# Computed defect formation energy and outward shift of the neighbours of sulfur vacancies in crystals that contain sulfur

This table lists defect formation energy and outward shift of the neighbours for 12 sulfur vacancies in crystals that contain sulfur. All values were calculated with PBE in CP2K.

```
crystal    crystal structure                                                                                          defect  defect formation energy (eV)  mean outward shift of neighbours (Å)
ZnHgS2                    Cm  S vacancy (next to 3 Hg and 1 Zn), +0.5% biaxial strain in the (10-10) plane, cell of 31 atoms                         0.665                                -0.325
KInP2S7                   C2                                                       S vacancy (site 4 of 4), cell of 32 atoms                         0.558                                -0.299
Zn3SeS2                   Cm            S vacancy (site 1 of 2), +1.2% biaxial strain in the (11-20) plane, cell of 23 atoms                         3.694                                -0.155
PtS                 P4_2/mmc                           S vacancy, −0.75% biaxial strain in the (001) plane, cell of 31 atoms                         3.308                                -0.124
SnPbSeS                 Pmm2                                                                     S vacancy, cell of 31 atoms                         1.750                                -0.110
PbS                rock salt                                                                     S vacancy, cell of 31 atoms                         2.075                                -0.055
Pb4TeSeS2                R3m               S vacancy (site 2 of 2), −2% biaxial strain in the (0001) plane, cell of 31 atoms                         2.153                                -0.045
ZrSiS                 P4/nmm                                                                     S vacancy, cell of 23 atoms                         3.494                                 0.017
SnSeS                   Imma                                                                     S vacancy, cell of 23 atoms                         1.121                                 0.121
NbWS4                      –                                       S vacancy (next to 2 Nb and 1 W), sheet, cell of 35 atoms                         2.692                                 0.146
HfTiSn2S8               C2/m                                             S vacancy (next to 2 Sn and 1 Ti), cell of 23 atoms                         0.800                                 0.220
NbS2                       –                                                              S vacancy, sheet, cell of 35 atoms                         1.630                                 0.244
```

The defect formation energy does not follow the outward shift of the neighbours in any clear way here.

Each defect energy assumes exchange of atoms with the pure elements. No charged defects are considered.